**Films that contain silicon and their net spin moment per atom and density of states near the Fermi level**

For 7 films that contain silicon, the net spin moment per atom and density of states near the Fermi level were calculated with LDA. The program used was SIESTA 5.4.2. The table below shows the results. Before these calculations, the structures had been relaxed with PBEsol, which is a different method.

```
crystal         crystal structure    film  net moment per atom (μB)  DOS within 0.2 eV of the Fermi level (states/eV per atom)
CoRuSiGe(100)                P2_1   9.2 Å                      0.00                                                      0.544
CoRuSi2(001)                 P2_1  13.7 Å                      0.04                                                      0.594
CoMoSi(110)          half-Heusler   5.8 Å                      0.00                                                      0.632
MnSi(001)                   P2_13   6.7 Å                      0.83                                                      0.666
MnCoSi(010)                  Pnma   7.2 Å                      1.20                                                      0.768
HfCoNiSi2(100)              I-4m2   5.5 Å                      0.01                                                      0.958
Fe2Si(001)                 I4/mmm   4.4 Å                      1.31                                                      1.156
```

As a rule of thumb for this table, the larger the net spin moment per atom, the higher the density of states near the Fermi level. Not every pair of crystals follows it. MnSi(001) and HfCoNiSi2(100) do not follow this tendency. MnSi(001) has the larger net spin moment per atom (0.83 μB against 0.01 μB), but its density of states near the Fermi level is lower (0.666 states/eV per atom against 0.958 states/eV per atom).